### Computed lattice parameter a and lattice parameter b for crystals of space group Pnnm that contain selenium

The table below lists the lattice parameter a and lattice parameter b of 7 crystals of space group Pnnm that contain selenium, as calculated with PBE in GPAW. The mean atomic mass listed in the table is obtained from the formula and not from the calculations.

```
crystal,a (Å),mean atomic mass (u),b (Å)
FeSe2,4.81,71.26,5.7866
CoSe2,4.89,72.29,5.8265
FeHSe2,5.28,53.70,5.9132
RuSe2,4.92,86.34,6.0117
OsSe2,4.91,116.06,6.0131
CuSe2,5.05,73.83,6.2420
VSe2,5.47,69.63,6.2980
```

As a rule, though not without exceptions, the crystals with the larger lattice parameter a are also those with the larger lattice parameter b. One exception is FeHSe2, compared with OsSe2. Although the lattice parameter a of FeHSe2 is larger (5.28 Å against 4.91 Å), its lattice parameter b (5.9132 Å) is smaller than that of OsSe2 (6.0131 Å). Of the crystals in the table, VSe2 has the largest lattice parameter a, at 5.47 Å, and FeSe2 has the smallest, at 4.81 Å.